Films with (110) faces that contain nickel, calculated density of states near the Fermi level, surface energy and work function

The table below lists density of states near the Fermi level, surface energy and work function for 9 films with (110) faces that contain nickel, calculated with r2SCAN in GPAW.

```
crystal	crystal structure	film	DOS within 0.2 eV of the Fermi level (states/eV per atom)	surface energy (J/m²)	work function (eV)
NiIrSiGe(110)	Pmm2	9.1 Å	0.342	1.0	4.87
Al2NiRh(110)	P4/mmm	8.3 Å	0.436	1.7	4.83
AlGaNi2(110)	Heusler	8.1 Å	0.458	1.5	4.83
ZnNi(110)	P4/mmm	5.7 Å	0.498	1.8	4.60
MgGaNi2(110)	Heusler	4.1 Å	0.527	1.2	3.86
Li2InNi(110)	F-43m	8.7 Å	0.532	1.0	3.95
AlNiCu(110)	I4mm	4.1 Å	0.532	1.6	4.69
NbAlNi2(110)	Heusler	4.2 Å	0.598	2.0	4.55
TiAlNi2(110)	Heusler	4.1 Å	1.013	2.0	4.36
```

The highest density of states near the Fermi level in the table belongs to TiAlNi2(110) at 1.013 states/eV per atom, the lowest to NiIrSiGe(110) at 0.342 states/eV per atom. In most pairs of crystals, the one with the larger work function has the lower density of states near the Fermi level. NbAlNi2(110) and MgGaNi2(110) run against this tendency. NbAlNi2(110) has the larger work function, 4.55 eV against 3.86 eV, yet its density of states near the Fermi level is higher: 0.598 states/eV per atom against 0.527 states/eV per atom.